This exercise uses 8 crystals of space group Pm that contain tellurium. Their formation energy and band gap come from calculations with r2SCAN in GPAW 26.7.0. The mean atomic mass is not a calculated result. It follows from the formula.

| crystal | formation energy (eV/atom) | band gap (eV) | mean atomic mass (u) |
|---|---|---|---|
| Pt2Te3Se | −0.4300 | 0.0 | 142.0 |
| Cd10Te8SeS | −0.5864 | 0.8 | 112.8 |
| Zn3Cd3Te4SeS | −0.6134 | 0.7 | 96.2 |
| Zn3PbTe2Se2 | −0.5576 | 0.9 | 102.1 |
| Ba4Ge2Te3Se4S | −1.4803 | 1.4 | 101.8 |
| Cd5Hg3Te8 | −0.4301 | 0.5 | 136.5 |
| Zn3Cd3Te4S2 | −0.6159 | 0.6 | 92.3 |
| Sc3Ge2BiTe8 | −0.5544 | 0.2 | 107.9 |

The band gap ranges from 0.0 eV for Pt2Te3Se to 1.4 eV for Ba4Ge2Te3Se4S. Sort the crystals by band gap. The formation energy then mostly falls. So a larger band gap tends to mean a lower formation energy.

Compare Zn3PbTe2Se2 and Zn3Cd3Te4S2. The band gap is larger for Zn3PbTe2Se2, 0.9 eV against 0.6 eV. Still, the formation energy of Zn3PbTe2Se2 is higher, −0.5576 eV/atom against −0.6159 eV/atom. Split the table in two. The 4 crystals that contain sulfur have a mean band gap of 0.9 eV. The rest have 0.4 eV.

The calculations say nothing about whether each crystal can actually be made. Some of them exist only on paper.